# Maximum gap near the Fermi level and distance to the site's neighbours for point defects in crystals that contain thallium: calculated values

The following table holds calculated values of the maximum gap near the Fermi level and distance to the site's neighbours for 6 point defects in crystals that contain thallium. The calculations were done with PBEsol in VASP.

<table>
<tr><th>crystal</th><th>crystal structure</th><th>defect</th><th>max. gap near the Fermi level (eV)</th><th>mean distance to neighbours (Å)</th></tr>
<tr><td>LuTlPI</td><td>–</td><td>25% S, sheet</td><td>1.845</td><td>2.586</td></tr>
<tr><td>YTlS2</td><td>R-3m</td><td>14.3% Sn</td><td>1.002</td><td>2.708</td></tr>
<tr><td>VTlO3</td><td>Pbcm</td><td>P-doped, cell of 40 atoms</td><td>0.888</td><td>2.232</td></tr>
<tr><td>InTlSe2</td><td>I4/mcm</td><td>12.5% Zn</td><td>0.848</td><td>3.360</td></tr>
<tr><td>ScTlS2</td><td>P6_3/mmc</td><td>As-doped, cell of 32 atoms</td><td>0.693</td><td>2.723</td></tr>
<tr><td>TlBiTeSe</td><td>R3m</td><td>As-doped, cell of 28 atoms</td><td>0.267</td><td>3.056</td></tr>
</table>

The distance to the site's neighbours and the maximum gap near the Fermi level broadly run in opposite directions: the crystals with a larger distance to the site's neighbours mostly have a smaller maximum gap near the Fermi level. An exception is seen with LuTlPI with 25% S and P-doped VTlO3: LuTlPI with 25% S has the larger distance to the site's neighbours (2.586 Å against 2.232 Å), yet its maximum gap near the Fermi level (1.845 eV) is larger than that of P-doped VTlO3 (0.888 eV). The largest distance to the site's neighbours in the table is found for InTlSe2 with 12.5% Zn (3.360 Å), and the smallest for P-doped VTlO3 (2.232 Å).